## Elemental crystals compared by longitudinal speed of sound, elastic constant C44 and elastic constant C12

We calculate the longitudinal speed of sound, elastic constant C44 and elastic constant C12 of 17 elemental crystals with PET-OMat-S in UPET and collect the values in the table below.

```
crystal  structure  longitudinal speed of sound (km/s)  C44 (GPa)  C12 (GPa)
Al             hcp                                5.89          5      69.34
Pd           Fd-3m                                4.57         69     121.07
Be             hcp                               12.31        143      66.05
Mo             bcc                                6.24         93     152.14
Co             fcc                                5.76        144     132.73
Mg            R-3m                                5.48         16      19.06
Sb             bcc                                3.38         19      51.32
C              R-3                               16.70        452      24.53
Rh             fcc                                5.96        169     170.75
La             fcc                                2.39         15      16.83
Ge         diamond                                4.71         52      35.36
Ac             fcc                                1.88         16      20.47
Au        P6_3/mmc                                2.82          9     132.31
Rh           Fd-3m                                5.22         82     174.63
Ru             fcc                                6.50        230     225.87
Mg        P6_3/mmc                                5.39         15      20.02
W              bcc                                5.06        138     194.29
```

A higher longitudinal speed of sound tends to go with a higher elastic constant C44. Al breaks the pattern relative to Pd. Its longitudinal speed of sound is higher (5.89 km/s against 4.57 km/s), and still its elastic constant C44 is lower (5 GPa against 69 GPa). The tendency fails again for Mg (P6_3/mmc) against Sb. With 5.39 km/s, Mg (P6_3/mmc) has a higher longitudinal speed of sound than Sb with 3.38 km/s, while its elastic constant C44, 15 GPa, is lower than the 19 GPa of Sb. C has the highest longitudinal speed of sound in the table, 16.70 km/s, and Ac the lowest, 1.88 km/s.